# Calculated minimum direct gap and layer spacing of sheets that contain iodine

Below we give the minimum direct gap and layer spacing for 10 sheets that contain iodine, as calculated with rev-vdW-DF2 in VASP.

```
crystal                         form  minimum direct gap (eV)  layer spacing (Å)
Mg3ICl5                     2 layers                    4.692               6.30
TlI                         2 layers                    2.324               6.47
GeIBr         turned 180°, I over Ge                    2.214               6.63
CdI2                        2 layers                    2.434               6.88
GeI2                        2 layers                    2.217               6.92
Ag2IBr     parallel, I over a hollow                    1.161               7.01
Sn2SbS2I3                   2 layers                    0.955               7.33
ZrI2                        2 layers                    0.402               7.48
BiSbS2I2                    2 layers                    1.506               8.49
LuTlPI       turned 180°, Tl over Lu                    1.903               8.60
```

The layer spacing and the minimum direct gap run in opposite directions: where the layer spacing is larger, the minimum direct gap is usually smaller. One exception is LuTlPI: its layer spacing is larger than that of Sn2SbS2I3 (8.60 Å against 7.33 Å), yet its minimum direct gap is larger (1.903 eV against 0.955 eV). The largest minimum direct gap belongs to Mg3ICl5 (4.692 eV) and the smallest minimum direct gap to ZrI2 (0.402 eV).